Table of defect formation energy and maximum gap near the Fermi level for point defects in crystals that contain titanium

The table lists the defect formation energy and maximum gap near the Fermi level of 17 point defects in crystals that contain titanium. All values were calculated with PBEsol in Quantum ESPRESSO 7.5.

| crystal | crystal structure | defect | defect formation energy (eV) | max. gap near the Fermi level (eV) |
|---|---|---|---|---|
| SrTiO3 | Amm2 | Ti vacancy, cell of 29 atoms | 15.44 | 2.33 |
| ZrHf2TiO8 | P-42m | O vacancy (3-fold site), cell of 23 atoms | 6.01 | 2.65 |
| MgTiO3 | C2/m | O vacancy (5-fold site), cell of 29 atoms | 6.07 | 2.18 |
| Mg2TiSiO6 | R3 | Mg-on-Ti antisite, cell of 40 atoms | 6.57 | 3.32 |
| HfTiPb2O6 | P4mm | O vacancy (next to 1 Hf and 1 Ti), cell of 29 atoms | 5.04 | 1.19 |
| ZrTi2Pb3O9 | Cm | Zr-on-Ti antisite (5-fold site), cell of 30 atoms | -0.57 | 2.16 |
| ZrHfTiGeO8 | I-4 | O interstitial, cell of 25 atoms | 2.12 | 3.12 |
| HfTi2VO8 | P2/m | Li interstitial, cell of 25 atoms | -2.06 | 1.32 |
| HfTi3O8 | Cmmm | O vacancy (site 3 of 3), cell of 23 atoms | 4.81 | 2.52 |
| Mg4HfTiO8 | P222_1 | O vacancy (site 1 of 4), cell of 27 atoms | 6.53 | 2.41 |
| BaTiO3 | R3m | O vacancy, cell of 34 atoms | 5.12 | 2.07 |
| Mg2TiGeO6 | R3 | Ti-on-Mg antisite (site 1 of 2), cell of 40 atoms | 0.91 | 3.06 |
| Ti4Pt4SiGe3 | Amm2 | Ti vacancy (site 1 of 3), cell of 23 atoms | 4.46 | 0.39 |
| BaTiSi3O9 | P-6c2 | H interstitial, cell of 29 atoms | 1.40 | 3.64 |
| ZrTi3O8 | Cmmm | O vacancy (site 2 of 3), cell of 23 atoms | 4.71 | 2.49 |
| BaSrTi2O6 | P4mm | Ti vacancy (site 1 of 2), cell of 29 atoms | 14.95 | 1.70 |
| SrTi2PbO6 | Amm2 | O interstitial, cell of 31 atoms | 1.43 | 1.72 |

The maximum gap near the Fermi level ranges from 0.39 eV for the Ti vacancy in Ti4Pt4SiGe3 to 3.64 eV for the H interstitial in BaTiSi3O9. Knowing the defect formation energy of a crystal here says little about its maximum gap near the Fermi level. The defect energies assume exchange of atoms with the pure elements. The defects are neutral.